### Computed mean nearest-neighbour distance and formation energy of some crystals that contain oxygen

Using MACE, the mean nearest-neighbour distance and formation energy of 11 crystals that contain oxygen were calculated with MACE-MPA-0. The results are set out in the table below. Note the difference in kind: the mean atomic mass comes from the formula, not from the calculations.

```
crystal,structure,mean atomic mass (u),mean nearest-neighbour distance (Å),formation energy (eV/atom)
TeO2,P2_12_12_1,53.2,1.900,-1.2157
Ga2O3,R-3c,37.5,1.949,-1.9895
BaSnO3,R32,60.8,2.222,-2.1101
Lu2Y2S5O,C2,70.4,2.477,-2.2762
Zr3N2O3,Cmc2_1,43.7,2.098,-2.6276
Li4Al3GaO8,C2,19.2,1.833,-2.6905
Na2TaNbO6,R3,41.6,2.028,-2.6987
YAl2InO6,R3,35.4,1.998,-2.8001
SiO2,P4_32_12,20.0,1.624,-2.9815
ZrNbSi2O8,I-4m2,30.7,1.726,-2.9933
MgSc4ZnO8,F-43m,28.4,2.070,-3.2426
```

No crystal in the table exceeds TeO2 in formation energy, which reaches −1.2157 eV/atom there, and none falls below MgSc4ZnO8, at −3.2426 eV/atom. On the whole, the mean atomic mass is higher where the formation energy is higher, though the tendency is not without exceptions. An exception is Li4Al3GaO8: its formation energy is higher than that of ZrNbSi2O8 (−2.6905 eV/atom against −2.9933 eV/atom), yet its mean atomic mass is lower (19.2 u against 30.7 u). The formation energy of Li4Al3GaO8 (−2.6905 eV/atom) is close to that of Na2TaNbO6 (−2.6987 eV/atom). Their mean atomic mass, however, differs clearly: 19.2 u against 41.6 u.